### Table of density, formation energy and volume per atom for crystals of space group R-3m

Below are the calculated density, formation energy and volume per atom of 13 crystals of space group R-3m. All values come from MACE-MPA-0 calculations in MACE 0.3.16.

| crystal | density (g/cm³) | formation energy (eV/atom) | volume per atom (Å³) |
|---|---|---|---|
| ZrHf4N5 | 12.342 | −1.807 | 11.775 |
| Y3AlN4 | 5.516 | −1.465 | 13.159 |
| Y2Al3N5 | 5.005 | −1.215 | 10.908 |
| NaVS2 | 3.183 | −1.018 | 18.006 |
| Na2Li2TeO | 2.692 | −0.961 | 20.920 |
| TiMn2B6 | 5.307 | −0.528 | 7.739 |
| PbSnS2 | 6.185 | −0.469 | 26.177 |
| InAgS2 | 5.822 | −0.362 | 20.451 |
| Mo2N | 9.612 | −0.221 | 11.857 |
| Al2CoB6 | 4.046 | 0.005 | 8.106 |
| AlW3 | 15.293 | 0.073 | 15.704 |
| WMo | 14.223 | 0.387 | 16.333 |
| AgRu | 11.113 | 0.544 | 15.611 |

The largest volume per atom belongs to PbSnS2 (26.177 Å³). The smallest belongs to TiMn2B6 (7.739 Å³). In this table, the formation energy and the volume per atom show no clear relation. Averaged over the 3 crystals that contain sulfur, the volume per atom is 21.545 Å³, compared with 13.211 Å³ for the rest.